Calculated shear modulus, Debye temperature, basal-plane lattice thermal conductivity at 300 K and longitudinal speed of sound of crystals of space group I-4

In the table, 6 crystals of space group I-4 appear with their shear modulus, Debye temperature, basal-plane lattice thermal conductivity at 300 K and longitudinal speed of sound. Each value was calculated with PET-OMat-S in UPET 0.3.1.

| crystal | shear modulus (GPa) | elastic Debye temperature (K) | basal-plane lattice thermal conductivity at 300 K (W/(m K)) | longitudinal speed of sound (km/s) |
|---|---|---|---|---|
| ScAl2GaN4 | 79 | 654 | 43.3 | 8.3 |
| Zn2GeSnAs4 | 33 | 284 | 11.3 | 4.4 |
| GaCuHg2S4 | 24 | 235 | 1.3 | 3.9 |
| Hg2GeSnAs4 | 22 | 200 | 1.0 | 3.5 |
| GaCuHg2Se4 | 19 | 191 | 1.2 | 3.4 |
| GaCuHg2Te4 | 18 | 169 | 1.3 | 3.1 |

As a rule, though not without exceptions, the crystals with the higher longitudinal speed of sound were also those with the higher basal-plane lattice thermal conductivity at 300 K. Comparing Hg2GeSnAs4 with GaCuHg2Te4 gave a counterexample. The longitudinal speed of sound of Hg2GeSnAs4, 3.5 km/s, was higher than that of GaCuHg2Te4, 3.1 km/s, whereas its basal-plane lattice thermal conductivity at 300 K, 1.0 W/(m K), was lower than the 1.3 W/(m K) found for GaCuHg2Te4. Averaged over the 3 crystals that contain copper, the basal-plane lattice thermal conductivity at 300 K was 1.3 W/(m K). The remaining crystals averaged 18.5 W/(m K). Whether all of these crystals can actually be made was not settled by the calculations, and some of them exist only on paper.